A table of mean nearest-neighbour distance and surface energy for films that contain carbon

We start with a table of 14 films that contain carbon. Its columns show the mean nearest-neighbour distance and surface energy, each calculated with VASP at the LDA level.

```
crystal          crystal structure    film  mean nearest-neighbour distance (Å)  surface energy (J/m²)
HfTaC2(11-20)                 R-3m   6.3 Å                               2.0981                   3.96
HfTi2CN2(10-10)              P-3m1   8.0 Å                               2.0116                   3.51
TaVC2(10-10)                  R-3m   5.2 Å                               1.9510                   3.83
ScZr2C3(001)                I4/mmm  20.8 Å                               2.2859                   2.01
VTl2CS(11-20)                P-6m2   6.8 Å                               2.3409                   0.43
LuNi2B2C(100)               I4/mmm   3.4 Å                               1.7789                   2.61
HfC(110)                 rock salt   9.7 Å                               2.1998                   4.09
SiPbC2(11-20)                 P3m1   6.8 Å                               1.9165                   1.33
Co2C(001)                     Pnnm   4.2 Å                               1.8128                   3.48
TaNbC2(110)                 P4/mmm   8.9 Å                               2.1194                   1.90
Zr6CN5(100)                   C2/m   4.8 Å                               2.2089                   3.08
HfTiC2(11-20)                 R-3m   7.8 Å                               2.1225                   4.00
HfSiC2(11-20)                 P3m1   5.0 Å                               1.8990                   2.01
CO2(100)                  P4_12_12   6.0 Å                               1.2882                  −0.02
```

For these crystals, the surface energy and the mean nearest-neighbour distance do not appear to be related in any clear way. The largest mean nearest-neighbour distance in this table is that of VTl2CS(11-20), 2.3409 Å, while the smallest is that of CO2(100), 1.2882 Å.